## Computed values of density of states near the Fermi level and surface energy for films with (100) faces that contain molybdenum

In the table that follows, 11 films with (100) faces that contain molybdenum are listed together with their density of states near the Fermi level and surface energy, as calculated with r2SCAN in the unnamed code.

| crystal | crystal structure | film | DOS within 0.2 eV of the Fermi level (states/eV per atom) | surface energy (J/m²) |
|---|---|---|---|---|
| Ti2Mo2CN(100) | I-4m2 | 8.5 Å | 0.660 | 2.0 |
| Ag2Mo3(100) | C2/m | 13.6 Å | 0.645 | 2.6 |
| Ta2Mo2CN(100) | I-4m2 | 4.3 Å | 0.658 | 2.1 |
| WMoSi4(100) | Cmmm | 11.4 Å | 0.362 | 2.4 |
| NbMo5(100) | P2/m | 8.3 Å | 0.742 | 3.3 |
| Ti3MoSi2C6(100) | C2 | 9.7 Å | 0.227 | 1.6 |
| TiMo8(100) | I4/mmm | 9.4 Å | 0.738 | 3.6 |
| Ti2Mo5(100) | C2/m | 9.8 Å | 0.866 | 2.7 |
| W2MoSi6(100) | C2/m | 7.8 Å | 0.479 | 2.6 |
| NbW2Mo3(100) | C2/m | 4.7 Å | 1.181 | 4.1 |
| VMoC(100) | I-4m2 | 4.2 Å | 0.666 | 2.1 |

In general, a higher density of states near the Fermi level is accompanied by a higher surface energy, although the relation is not strict. An exception is provided by Ti2Mo2CN(100) and WMoSi4(100). The density of states near the Fermi level is higher for Ti2Mo2CN(100), at 0.660 states/eV per atom compared with 0.362 states/eV per atom, yet the surface energy of Ti2Mo2CN(100) is lower, at 2.0 J/m² compared with 2.4 J/m². A further exception is provided by VMoC(100) and Ag2Mo3(100). The higher density of states near the Fermi level is found for VMoC(100) (0.666 states/eV per atom against 0.645 states/eV per atom), yet its surface energy of 2.1 J/m² is lower than the 2.6 J/m² obtained for Ag2Mo3(100).